Formation energy, maximum atomic spin moment and density of crystals that contain oxygen

The formation energy, maximum atomic spin moment and density given here for 8 crystals that contain oxygen came from r2SCAN calculations run in the unnamed plane-wave code. The mean atomic mass in the table was not a result of the calculations but followed from the formula.

```
crystal              formation energy (eV/atom)  mean atomic mass (u)  max. spin moment of an atom (μB)  density (g/cm³)
Li4MnFe3As4O16 (Pm)                      −1.698                    29                               4.2             4.26
La2AlFeO6 (Fm-3m)                        −3.152                    46                               3.9             6.63
FeSO4F (C2/c)                            −1.718                    24                               4.0             3.42
LaTiO3 (P3m1)                            −3.129                    47                               0.7             5.88
BaCaRuBO6 (F-43m)                        −1.829                    39                               1.6             6.03
LiHf2FeO6 (Amm2)                         −2.672                    52                               3.7             6.29
NbGaCu4O8 (I-4m2)                        −1.438                    39                               0.7             5.67
BaCaGaRuO6 (F-43m)                       −2.205                    44                               1.7             6.11
```

A higher mean atomic mass tended to go with a lower formation energy in this table. Not every pair followed it. LiHf2FeO6 had a higher mean atomic mass than La2AlFeO6 (52 u against 46 u), but a formation energy of −2.672 eV/atom, which was higher than the −3.152 eV/atom of La2AlFeO6.